Formation energy and mean nearest-neighbour distance were calculated for 15 crystals of space group P3m1 with PBE in VASP 6.6.1 and are collected below. The mean atomic mass needs no calculation and is given from the formula.

| crystal | mean atomic mass (u) | formation energy (eV/atom) | mean nearest-neighbour distance (Å) |
|---|---|---|---|
| HfTiTaN3 | 74.9 | -1.45 | 2.1898 |
| Zr2CN | 52.1 | -1.38 | 2.3084 |
| Zn2CdHgO4 | 63.5 | -0.96 | 2.0533 |
| Ca2PH | 28.0 | -0.83 | 2.5358 |
| TaCr4CN4 | 45.7 | -0.49 | 2.0575 |
| PdPtSnBi | 157.3 | -0.40 | 2.7875 |
| Al3Ga3BiAs5 | 72.8 | -0.29 | 2.5068 |
| FePdPt | 119.1 | -0.12 | 2.6410 |
| Al3Ga2BSb6 | 80.1 | 0.04 | 2.5917 |
| Cu2Au4Pd3Sb3 | 133.3 | 0.07 | 2.6326 |
| Si5Ge5Sn2 | 61.7 | 0.10 | 2.4645 |
| B2AsN | 27.6 | 0.18 | 1.7332 |
| GeSn2Pb3 | 155.3 | 0.19 | 2.8516 |
| Co3CuAg2 | 76.0 | 0.26 | 2.5566 |
| WGeC2 | 70.1 | 0.57 | 2.0174 |

In most rows a larger mean nearest-neighbour distance goes with a higher mean atomic mass. Ca2PH vs WGeC2: the mean nearest-neighbour distance of Ca2PH is larger (2.5358 Å vs 2.0174 Å), its mean atomic mass lower (28.0 u vs 70.1 u). Contrary to the trend. Al3Ga2BSb6 and Cu2Au4Pd3Sb3: nearly equal mean nearest-neighbour distance (2.5917 Å, 2.6326 Å), clearly different mean atomic mass (80.1 u, 133.3 u). GeSn2Pb3 has the largest mean nearest-neighbour distance in the table, 2.8516 Å. B2AsN has the smallest, 1.7332 Å.